# Calculated distance to the site's neighbours, maximum gap near the Fermi level and change in volume per atom of point defects in crystals that contain cadmium

The calculations cover 8 point defects in crystals that contain cadmium. They were run with PBEsol in CP2K 2026.2. The table collects the resulting distance to the site's neighbours, maximum gap near the Fermi level and change in volume per atom.

| crystal | crystal structure | defect | mean distance to neighbours (Å) | max. gap near the Fermi level (eV) | change in volume (%) |
|---|---|---|---|---|---|
| Al2CdS4 | I-4 | 25% Si | 2.15 | 2.1 | 1.948 |
| CdS | zinc blende | Re-doped, cell of 32 atoms | 2.26 | 1.2 | -0.750 |
| Cd2SnO4 | Imma | Bi-doped, cell of 28 atoms | 2.30 | 0.7 | 2.917 |
| Sc2CdS4 | spinel | Cu-doped, cell of 28 atoms | 2.33 | 0.6 | -2.919 |
| CdHgPI | Pmm2 | 12.5% Al | 2.35 | 0.8 | -0.274 |
| ZnCdTe2 | P3m1 | 25% As | 2.55 | 0.3 | -6.507 |
| CdTe | wurtzite | 5.56% Ge | 2.64 | 0.4 | -1.240 |
| CdAg2SnSe2S2 | Fmm2 | Br-doped, cell of 32 atoms | 2.88 | 0.4 | 2.215 |

Look at the distance to the site's neighbours and the maximum gap near the Fermi level side by side. Where the distance to the site's neighbours is larger, the maximum gap near the Fermi level is mostly smaller. One exception is Br-doped CdAg2SnSe2S2 against ZnCdTe2 with 25% As. Br-doped CdAg2SnSe2S2 has the larger distance to the site's neighbours (2.88 Å against 2.55 Å). Yet its maximum gap near the Fermi level is larger: 0.4 eV against 0.3 eV.